**Lattice parameter b, lattice parameter a and minimum direct gap for a set of crystals of space group Pca2_1**

The table lists lattice parameter b, lattice parameter a and minimum direct gap for 7 crystals of space group Pca2_1, calculated with LDA in CP2K 2026.2.

```
crystal   b (Å)   a (Å)  minimum direct gap (eV)
GaAlN2   6.2425  5.4051                     3.22
ScAlN2   6.9930  5.7049                     1.35
ZrO2     5.0148  5.2102                     3.93
ZrS2     5.9598  6.3295                     1.04
InAlN2   6.6863  5.6462                     1.71
ZrSe2    6.2936  6.6279                     0.70
AlBN2    5.8445  4.7615                     4.49
```

Ranking by lattice parameter a gives the exact reverse of the ranking by minimum direct gap, with no exceptions.